### Overview of net spin moment per atom and density of states near the Fermi level in films that contain iron

This table collects calculated net spin moment per atom and density of states near the Fermi level for 13 films that contain iron. The calculations used PBE and were carried out in SIESTA 5.4.2.

| crystal | crystal structure | film | net moment per atom (μB) | DOS within 0.2 eV of the Fermi level (states/eV per atom) |
|---|---|---|---|---|
| FeRu4(10-10) | – | 12 Å, Fe at the surface | 0.498 | 1.172 |
| FeCu3(110) | P4/mmm | 7.2 Å | 0.710 | 0.605 |
| SrFe2As2(100) | I4/mmm | 7.9 Å | 0.805 | 0.865 |
| Fe4B3(001) | C2/c | 11.2 Å | 0.993 | 0.607 |
| FeCoB(010) | Ima2 | 7.6 Å | 1.109 | 0.836 |
| FeNi3(111) | Cu3Au type | 8.2 Å | 1.219 | 0.838 |
| Fe3Ni5Ru2(110) | – | 9 Å, Ru at the surface | 1.480 | 1.006 |
| Fe2CoNi3(100) | C2 | 8.1 Å | 1.551 | 1.015 |
| FeRu(110) | CsCl type | 8.4 Å | 1.570 | 1.496 |
| Fe2PdPt(110) | P4/mmm | 3.8 Å | 1.796 | 1.033 |
| Fe3Co2(0001) | R-3m | 12.3 Å | 2.312 | 0.779 |
| FeCo(11-20) | WC type | 7.5 Å | 2.315 | 0.927 |
| Fe2Co(001) | Fmmm | 6.0 Å | 2.463 | 0.913 |

Across the table, Fe2Co(001) is at the top end of the net spin moment per atom range with 2.463 μB, and FeRu4(10-10) is at the bottom end with 0.498 μB. No consistent trend links the density of states near the Fermi level to the net spin moment per atom across these crystals. The 5 crystals that contain cobalt have a mean net spin moment per atom of 1.950 μB, against 1.134 μB for the others.